Values of bulk modulus and density calculated for crystals of space group Imm2

The table lists the bulk modulus and density of 8 crystals of space group Imm2, calculated with PET-OMAD-S in UPET 0.3.1.

| crystal | bulk modulus (GPa) | density (g/cm³) |
|---|---|---|
| Ga3In2Sb2As3 | 52 | 5.54 |
| TiRuMo2CN | 232 | 8.63 |
| ZnCdHgS3 | 64 | 5.73 |
| Hf4NbC3N2 | 249 | 12.40 |
| TiRuMo2C2 | 229 | 8.46 |
| Zn5TeSe4 | 59 | 5.46 |
| Si3Ge2Sn | 70 | 4.19 |
| Zr2HfCN2 | 235 | 9.29 |

Crystals with a higher density tend to have a higher bulk modulus as well. The trend does not hold for Ga3In2Sb2As3 relative to Si3Ge2Sn. The density is higher for Ga3In2Sb2As3 (5.54 g/cm³) than for Si3Ge2Sn (4.19 g/cm³), while the bulk modulus is lower for Ga3In2Sb2As3 (52 GPa) than for Si3Ge2Sn (70 GPa). No crystal in the table exceeds Hf4NbC3N2 in density, at 12.40 g/cm³, and none falls below Si3Ge2Sn, at 4.19 g/cm³. These calculations say nothing about whether each crystal can be made. Some of them exist only on paper.